Here are 17 point defects in crystals that contain germanium with their distance to the site's neighbours and change in volume per atom, calculated with PET-MAD-S 1.6 using UPET.

| crystal | crystal structure | defect | mean distance to neighbours (Å) | change in volume (%) |
|---|---|---|---|---|
| Si2GeSn3N8 | Pm | Bi-doped, cell of 28 atoms | 2.085 | 2.08 |
| Mg2Ge | antifluorite | In-doped, cell of 48 atoms | 2.799 | 1.28 |
| Ge4Te3S | Cm | 4.17% Ga | 2.676 | −0.13 |
| GeSnO4 | I4_1md | 25% Sb | 1.995 | −0.26 |
| Si5Ge3 | R3m | Sb-doped, cell of 32 atoms | 2.563 | 1.53 |
| Si2Ge | P3m1 | As-doped, cell of 48 atoms | 2.471 | 0.37 |
| ZnGeO3 | R3c | 12.5% Bi | 2.239 | 2.97 |
| Ni8Si7Ge | Cm | 6.25% Ag | 2.595 | 2.47 |
| SiGe2Sn | P3m1 | 11.1% Sb | 2.626 | 0.28 |
| Co4SiGe3 | R3 | Sb-doped, cell of 32 atoms | 2.695 | 3.05 |
| GeSn | R-3m | 7.14% P | 2.588 | −0.22 |
| HfTiSiGe | Pm | 25% As | 2.740 | 0.33 |
| Si5Ge | I-4m2 | P-doped, cell of 30 atoms | 2.373 | −0.54 |
| ZrTiSi2Ge2 | C2 | 8.33% Al | 2.832 | 0.54 |
| Si2Ge3Sn | P3m1 | B-doped, cell of 24 atoms | 2.185 | −3.59 |
| SiGe7 | R3m | 14.3% As | 2.492 | 2.91 |
| SiGe3 | C2/m | 8.33% Al | 2.444 | 0.56 |

Of all the crystals here, Sb-doped Co4SiGe3 has the largest change in volume per atom (3.05 %) and B-doped Si2Ge3Sn the smallest (−3.59 %). No clear link shows up between the distance to the site's neighbours and the change in volume per atom in this set.

For Ge4Te3S with 4.17% Ga and Sb-doped Co4SiGe3, a similar distance to the site's neighbours (2.676 Å, 2.695 Å) goes with a clearly different change in volume per atom (−0.13 %, 3.05 %). Taking the 5 crystals that contain tin, the mean change in volume per atom is −0.34 %, against 1.28 % for the rest.